# Computed mean nearest-neighbour distance and shear modulus, crystals of space group Amm2

This table holds mean nearest-neighbour distance and shear modulus of 7 crystals of space group Amm2, all worked out by calculation in SevenNet with SevenNet-l3i5.

| crystal | mean nearest-neighbour distance (Å) | shear modulus (GPa) |
|---|---|---|
| In4SbP3 | 2.620 | 25.16 |
| Al2Cu5Ag | 2.597 | 27.74 |
| Al3InAs3P | 2.460 | 31.87 |
| Ga4SbP3 | 2.416 | 33.54 |
| Al4SbP3 | 2.419 | 33.67 |
| Ni2Pd3PtSi3 | 2.376 | 42.85 |
| ZrHf2NbO8 | 2.059 | 43.74 |

The lowest shear modulus is that of In4SbP3, 25.16 GPa. The highest is that of ZrHf2NbO8, 43.74 GPa. A larger mean nearest-neighbour distance tends to go with a lower shear modulus, though not in every case. Al4SbP3 goes against this. Its mean nearest-neighbour distance is larger than that of Ga4SbP3 (2.419 Å against 2.416 Å), yet its shear modulus is higher (33.67 GPa against 33.54 GPa). The 4 crystals that contain phosphorus have a mean shear modulus of 31.06 GPa. The others average 38.11 GPa. Along Al4SbP3 33.67 GPa, Ga4SbP3 33.54 GPa, In4SbP3 25.16 GPa only one element changes, moving down its group. Each step lowers the shear modulus.

Some of these crystals exist only on paper. Calculations of this sort do not show whether they can all be made.